This table reports calculated density and mean nearest-neighbour distance for 11 crystals that contain platinum. The calculations used PBE in VASP 6.6.1.

```
crystal            density (g/cm³)  mean nearest-neighbour distance (Å)
LiZrPt6 (P4/mmm)            16.907                                2.768
Au2Pt (Cmcm)                19.077                                2.857
Ni2Cu4Pt (R3m)              10.869                                2.533
Hg3Pt2Sn (R3m)              13.343                                2.781
FeNi9Pt2 (P4/mmm)           11.384                                2.526
ZrPtSb2Cl2 (P2/m)            6.346                                2.600
Ni2PdPtSi4 (Pm)              7.991                                2.362
PdPtGe2 (P2_1/c)            11.070                                2.516
Pd5PtSi2Ge (Amm2)           10.564                                2.479
YPt2Pb2 (I4/mmm)            11.827                                2.883
Al8Co2NiPt (P422)            5.516                                2.468
```

Among the entries, the highest density belongs to Au2Pt, at 19.077 g/cm³, and the lowest to Al8Co2NiPt, at 5.516 g/cm³. For the majority of entries, a higher density is accompanied by a larger mean nearest-neighbour distance.

The tendency does not hold for PdPtGe2 relative to ZrPtSb2Cl2: with 11.070 g/cm³ against 6.346 g/cm³, PdPtGe2 has the higher density, but its mean nearest-neighbour distance of 2.516 Å is smaller than that of ZrPtSb2Cl2, 2.600 Å. Likewise, LiZrPt6 has a higher density than YPt2Pb2 (16.907 g/cm³ and 11.827 g/cm³, respectively), while the mean nearest-neighbour distance of LiZrPt6 (2.768 Å) is smaller than that of YPt2Pb2 (2.883 Å). With PBE, calculated volumes generally exceed measured values slightly, which makes the densities slightly too low.